Maximum gap near the Fermi level, distance to the site's neighbours, maximum atomic spin moment and change in volume per atom calculated for selenium-doped crystals

For each of 9 selenium-doped crystals, the following table gives the maximum gap near the Fermi level, distance to the site's neighbours, maximum atomic spin moment and change in volume per atom as calculated with PBEsol in VASP 6.6.1.

| crystal | crystal structure | defect | max. gap near the Fermi level (eV) | mean distance to neighbours (Å) | max. spin moment of an atom (μB) | change in volume (%) |
|---|---|---|---|---|---|---|
| LiF | rock salt | Se-doped, cell of 32 atoms | 4.87 | 2.4668 | 0.49 | 13.713 |
| BaClF | P4/nmm | Se-doped, cell of 24 atoms | 3.72 | 3.2839 | 0.48 | 1.359 |
| CaH12I2O6 | P321 | Se-doped, cell of 42 atoms | 2.20 | 2.4040 | 0.44 | -3.236 |
| LaBr3 | P6_3/m | Se-doped, cell of 24 atoms | 2.20 | 3.0430 | 0.43 | 0.212 |
| NaI | rock salt | Se-doped, cell of 32 atoms | 3.23 | 3.0539 | 0.41 | -1.288 |
| LiAgCl2 | R3m | Se-doped, cell of 28 atoms | 2.10 | 2.5178 | 0.32 | 0.452 |
| CuCSN | P6_3mc | Se-doped, cell of 32 atoms | 1.08 | 1.7072 | 0.28 | 1.838 |
| Mg4AsBr3Cl2 | P-62m | Se-doped, cell of 30 atoms | 0.98 | 2.5397 | 0.24 | 0.688 |
| Si3N4 | P31c | Se-doped, cell of 28 atoms | 2.01 | 2.3218 | 0.17 | 3.985 |

Moving to entries with a larger maximum gap near the Fermi level, one usually finds that the maximum atomic spin moment is larger as well. An exception is Se-doped NaI: its maximum gap near the Fermi level (3.23 eV) is larger than that of Se-doped CaH12I2O6 (2.20 eV), yet its maximum atomic spin moment, 0.41 μB, is smaller than that of Se-doped CaH12I2O6 (0.44 μB). At the upper end of the range of maximum gap near the Fermi level lies Se-doped LiF with 4.87 eV, and at the lower end Se-doped Mg4AsBr3Cl2 with 0.98 eV.